# Gap between filled and empty levels and maximum shift of a host atom for a set of point defects in crystals that contain oxygen

The table lists the gap between filled and empty levels and maximum shift of a host atom of 11 point defects in crystals that contain oxygen. All values were calculated with r2SCAN+D3(BJ) in the unnamed code.

| crystal | crystal structure | defect | gap between filled and empty levels (eV) | max. shift of a host atom (Å) |
|---|---|---|---|---|
| Ba2ZrSnO6 | P4/mmm | Sn interstitial, cell of 31 atoms | 0.58 | 0.78 |
| GaBiO3 | R3c | O vacancy, cell of 29 atoms | 1.99 | 0.53 |
| Y2O3 | Ia-3 | Y vacancy (site 1 of 2), cell of 39 atoms | 0.19 | 0.32 |
| Bi2SeO5 | Aem2 | O vacancy (site 5 of 6), cell of 31 atoms | 2.05 | 0.31 |
| Sc2AlGaO6 | R3 | Sc vacancy (site 1 of 2), cell of 39 atoms | 0.30 | 0.26 |
| Ca2PtO4 | Pbam | O vacancy (next to 4 Ca and 1 Pt), cell of 27 atoms | 1.25 | 0.24 |
| Ti3GeO8 | C2/m | Ge vacancy, cell of 47 atoms | 0.00 | 0.23 |
| La5YO9 | Cm | O vacancy (site 4 of 9), cell of 44 atoms | 0.70 | 0.13 |
| Ga4InCu3O8 | Pmm2 | In-on-Ga antisite (site 1 of 2), cell of 32 atoms | 0.00 | 0.13 |
| MgSnO2 | Pm | O vacancy (site 4 of 6), cell of 23 atoms | 0.98 | 0.05 |
| RbBe2BO3F2 | R32 | F vacancy, cell of 35 atoms | 1.17 | 0.04 |

Knowing the gap between filled and empty levels of a crystal in this table says little about its maximum shift of a host atom. The Sn interstitial in Ba2ZrSnO6 has the largest maximum shift of a host atom in the table, at 0.78 Å. The F vacancy in RbBe2BO3F2 has the smallest, at 0.04 Å.